The effective electron mass and mean nearest-neighbour distance of 9 crystals that contain indium fill the table below. None of these numbers is measured. VASP computes them all with r2SCAN+D3(BJ).

| crystal | structure | electron mass (mₑ) | mean nearest-neighbour distance (Å) |
|---|---|---|---|
| InBPN | P-6m2 | 0.27 | 1.9672 |
| AlInP2 | P-4m2 | 0.35 | 2.4139 |
| Ga5InTe6 | Cm | 0.25 | 2.5743 |
| In2SeS | R3m | 0.15 | 2.5829 |
| GaInSe2 | P3m1 | 0.13 | 2.5469 |
| AlGa2InO6 | Cm | 0.27 | 1.8786 |
| GaIn3Te2Se2 | P3m1 | 0.11 | 2.6767 |
| NbInF8 | Amm2 | 0.88 | 1.9746 |
| Ga2In4TeSe5 | Cm | 0.12 | 2.5827 |

Crystals with a larger effective electron mass mostly have a smaller mean nearest-neighbour distance. With an effective electron mass of 0.88 mₑ, NbInF8 outranks AlGa2InO6 at 0.27 mₑ. Its mean nearest-neighbour distance, however, comes out larger: 1.9746 Å for NbInF8 against 1.8786 Å for AlGa2InO6. Among the crystals, 4 contain selenium. Their mean effective electron mass is 0.13 mₑ, against 0.40 mₑ for all the others.